We tabulate the minimum optical phonon frequency, elastic constant C12 and maximum zone-centre phonon frequency without LO shift for 10 crystals of space group R3m. Every entry was calculated. The method is PBE+D3, and the program is SIESTA.

| crystal | min. optical phonon at Γ (cm⁻¹) | C12 (GPa) | max. phonon at Γ, no LO shift (cm⁻¹) |
|---|---|---|---|
| MgGeN2 | 134 | 82.5 | 784.54 |
| MgSnN2 | 107 | 80.0 | 638.55 |
| Al5As3P2 | 55 | 47.2 | 453.64 |
| Mg2PI | 52 | 33.5 | 401.37 |
| Mg2PCl | 76 | 40.3 | 400.86 |
| MgHgS2 | 49 | 50.9 | 342.59 |
| GaInS2 | 59 | 25.0 | 325.90 |
| MgZnSe2 | 56 | 43.5 | 312.75 |
| BaCaCl2F2 | 31 | 44.5 | 297.97 |
| NaAgBrCl | 68 | 24.0 | 175.20 |

The elastic constant C12 ranges from 24.0 GPa to 82.5 GPa. The low end is NaAgBrCl. The high end is MgGeN2. The maximum zone-centre phonon frequency without LO shift mostly grows with the elastic constant C12. A few crystals may break this pattern.

An exception: BaCaCl2F2 has an elastic constant C12 of 44.5 GPa, above the 33.5 GPa of Mg2PI. Its maximum zone-centre phonon frequency without LO shift, 297.97 cm⁻¹, is lower than the 401.37 cm⁻¹ of Mg2PI. Split the table by whether the crystals contain magnesium. The 6 that do have a mean elastic constant C12 of 55.1 GPa. The rest have 35.2 GPa.